Data on electron affinity and band gap for films with (010) faces

This table gives the electron affinity and band gap of 6 films with (010) faces. Every value was computed with r2SCAN using the unnamed plane-wave code.

```
crystal	crystal structure	film	electron affinity (eV)	band gap (eV)
CuWO4(010)	P2/c	16.6 Å	7.3	0.381
Lu2YN3(010)	Immm	7.2 Å	2.7	0.564
Ba3P4(010)	Fdd2	9.2 Å	2.0	0.807
SrS3(010)	Aea2	4.0 Å	3.0	1.849
Ge2SnC3(010)	Imm2	10.0 Å, H-capped	2.2	2.204
SiO2(010)	Pna2_1	14.2 Å	3.8	4.505
```

Here, electron affinity and band gap show no consistent connection. SiO2(010) has the largest band gap in the table, at 4.505 eV, and CuWO4(010) the smallest, at 0.381 eV.